Computed density of states near the Fermi level, defect formation energy and outward shift of the neighbours for point defects in crystals that contain niobium

The values in this table come from PBEsol calculations in GPAW and cover the density of states near the Fermi level, defect formation energy and outward shift of the neighbours of 8 point defects in crystals that contain niobium.

```
crystal     crystal structure                                                                       defect  DOS within 0.4 eV of the Fermi level (states/eV per atom)  defect formation energy (eV)  mean outward shift of neighbours (Å)
YNbBe2Si2               P-3m1  Si-on-Nb antisite, +2% biaxial strain in the (0001) plane, cell of 24 atoms                                                      0.319                         3.162                                 -0.02
NbCu2             cubic Laves                                                 Cu vacancy, cell of 23 atoms                                                      1.263                         1.451                                 -0.13
NbSi2                  I4/mmm                                                 Si vacancy, cell of 26 atoms                                                      0.424                         3.232                                  0.02
Hf5NbC6                 P-3m1                                   Hf vacancy (site 3 of 3), cell of 47 atoms                                                      0.226                         8.560                                  0.06
NbC                 rock salt                                                 Nb vacancy, cell of 31 atoms                                                      0.346                         5.237                                  0.01
Nb6InSn                  Pm-3                                          In-on-Sn antisite, cell of 32 atoms                                                      1.230                         0.823                                  0.01
Ta3NbSi4C8              I-4m2                            Si-on-Ta antisite (site 2 of 2), cell of 32 atoms                                                      0.475                        -0.894                                 -0.14
NbMoAs2                 P-3m1                                   As vacancy (site 2 of 2), cell of 31 atoms                                                      0.568                         3.380                                  0.03
```

Ranking the crystals by outward shift of the neighbours and by defect formation energy gives broadly similar orders, with a larger outward shift of the neighbours usually meaning a higher defect formation energy. Counter to this tendency, the defect formation energy of the Si vacancy in NbSi2 (3.232 eV) is lower than that of the Nb vacancy in NbC (5.237 eV), even though the outward shift of the neighbours of the Si vacancy in NbSi2 is larger (0.02 Å vs 0.01 Å). The highest defect formation energy belongs to the Hf vacancy in Hf5NbC6 (8.560 eV), the lowest to the Si-on-Ta antisite in Ta3NbSi4C8 (-0.894 eV). The defect energies refer to neutral defects, with atoms exchanged with the pure elements.